# Crystals of space group P2/m and their minimum optical phonon frequency and volume per atom

Each of the 7 crystals of space group P2/m below appears with its minimum optical phonon frequency and volume per atom, computed with MACE-MPA-0 in MACE.

```
crystal    min. optical phonon at Γ (cm⁻¹)  volume per atom (Å³)
ZrTi7N8                              130.6                   9.9
Pt3RhO8                              100.6                  11.1
Ni5Si3Ge2                            -49.9                  12.4
GaCd2AgO4                            -53.5                  13.0
AgMo5                                 68.9                  16.0
LiMgHBr2                             -83.7                  20.7
Ge4Te2SeS                            -96.9                  24.1
```

Among these crystals, the largest volume per atom belongs to Ge4Te2SeS, at 24.1 Å³, and the smallest to ZrTi7N8, at 9.9 Å³. In general, a higher minimum optical phonon frequency goes with a smaller volume per atom in this table, though not in every case. One case against the tendency: AgMo5, with a higher minimum optical phonon frequency than Ni5Si3Ge2 (68.9 cm⁻¹ against -49.9 cm⁻¹), has a volume per atom of 16.0 Å³, which is larger than the 12.4 Å³ of Ni5Si3Ge2. Frequencies printed as negative are imaginary. They indicate that the structure is not stable in the form listed here. Not all of these crystals need to be makeable, and calculations of this kind do not settle the question. Some exist only on paper.